Crystals that contain phosphorus: elastic constant C13 and longitudinal speed of sound

This table gives elastic constant C13 and longitudinal speed of sound for 11 crystals that contain phosphorus. Calculations done in SIESTA 5.4.2 at the WC level.

| crystal | structure | C13 (GPa) | longitudinal speed of sound (km/s) |
|---|---|---|---|
| LiBeP | P4/nmm | 24 | 8.020 |
| NbP | I4_1md | 134 | 7.327 |
| Al2AsP | R3m | 40 | 6.645 |
| ZnAlPSe | R3m | 40 | 5.641 |
| Ga2AsP | P3m1 | 33 | 5.426 |
| Ga3CuP2Se2 | P-4m2 | 59 | 5.108 |
| InP | wurtzite | 36 | 4.788 |
| CaCdPF | P4/nmm | 44 | 4.741 |
| Ga3CuP2Te2 | P-4m2 | 52 | 4.592 |
| In2AsP | P3m1 | 34 | 4.404 |
| In3SbP2 | I-4m2 | 45 | 4.246 |

The elastic constant C13 of NbP is the highest here, 134 GPa. That of LiBeP is the lowest, 24 GPa. Checked longitudinal speed of sound against elastic constant C13. No clear relation in this set.